**Young's modulus and minimum optical phonon frequency of crystals of space group R3m from calculation**

I ran PET-OMAD-S calculations in UPET for 9 crystals of space group R3m, and the table gives the Young's modulus and minimum optical phonon frequency that came out of them.

\begin{tabular}{lrr}
\hline
crystal & Young's modulus (GPa) & min. optical phonon at Γ (cm⁻¹) \\
\hline
SiPb9 & 26 & 12.0 \\
Ge5Sn2Pb3 & 44 & 16.0 \\
Ga4In3As7 & 76 & 26.5 \\
Ga2In3As3P2 & 78 & 33.6 \\
Al5SbAsP3 & 90 & 46.4 \\
Al3InP4 & 97 & 52.5 \\
BaSiGe & 73 & 85.5 \\
Zr2Nb2RuN5 & 311 & 92.3 \\
Si7C3 & 165 & 100.0 \\
\hline
\end{tabular}

The Young's modulus ranges from 26 GPa for SiPb9 to 311 GPa for Zr2Nb2RuN5. On the whole, the minimum optical phonon frequency is higher where the Young's modulus is higher, though not in every case. Compare Ga2In3As3P2 with BaSiGe. Although Ga2In3As3P2 has the higher Young's modulus, 78 GPa against 73 GPa, its minimum optical phonon frequency of 33.6 cm⁻¹ is lower than that of BaSiGe, 85.5 cm⁻¹.